**Calculated volume per atom and density for crystals of three elements**

Here we compare volume per atom and density for 13 crystals of three elements. The values come from calculations with LDA, run in CP2K 2026.2. Unlike the other values, the mean atomic mass is not computed. It is read off the formula.

| crystal | structure | volume per atom (Å³) | density (g/cm³) | mean atomic mass (u) |
|---|---|---|---|---|
| NaYBi6 | P4/mmm | 28.50 | 9.946 | 170.7 |
| V6Bi3Sb | R3m | 17.84 | 9.814 | 105.4 |
| CaHgO2 | R-3m | 16.50 | 6.861 | 68.2 |
| Ga2HgTe4 | I-4 | 30.73 | 6.564 | 121.5 |
| CuSn3O4 | P4mm | 15.73 | 6.384 | 60.5 |
| Sb4SeS | P3m1 | 26.21 | 6.315 | 99.7 |
| LaY3As4 | Pm-3m | 24.38 | 6.004 | 88.2 |
| GePbP2 | P3m1 | 26.13 | 5.430 | 85.4 |
| NaSbO3 | R-3 | 12.77 | 5.014 | 38.5 |
| Ti2SiGe | P-6m2 | 16.47 | 4.950 | 49.1 |
| NaVSe2 | R-3m | 19.65 | 4.898 | 58.0 |
| Sc3InN4 | Pmm2 | 13.22 | 4.800 | 38.2 |
| KMgSb | P4/nmm | 30.23 | 3.390 | 61.7 |

There is a tendency here. Crystals with a higher mean atomic mass mostly show a higher density too. One exception is KMgSb compared with NaSbO3. The mean atomic mass of KMgSb is higher (61.7 u against 38.5 u). Its density, 3.390 g/cm³, is still lower than the 5.014 g/cm³ of NaSbO3. The volume per atom of KMgSb is 30.23 Å³. For NaSbO3 it is 12.77 Å³. This difference is the reason KMgSb is less dense, even with its heavier atoms. Density is mean atomic mass divided by volume per atom. Look also at Sb4SeS and CaHgO2. With 99.7 u, Sb4SeS has the higher mean atomic mass of the two, while CaHgO2 has 68.2 u. In density, though, Sb4SeS comes out lower, with 6.315 g/cm³ against 6.861 g/cm³ for CaHgO2. Why is Sb4SeS less dense than CaHgO2? Its atoms are heavier, but they take up more room. The volume per atom is 26.21 Å³ for Sb4SeS and 16.50 Å³ for CaHgO2. Since density is mass over volume per atom, the larger volume decides it. At the top of the range is NaYBi6, with the highest density: 9.946 g/cm³. At the bottom is KMgSb, with 3.390 g/cm³. By mean atomic mass, CuSn3O4 and KMgSb are almost equal (60.5 u and 61.7 u). By density, they are not: 6.384 g/cm³ against 3.390 g/cm³.

Usually, LDA gives slightly smaller volumes than measured. As a result, densities are slightly too high.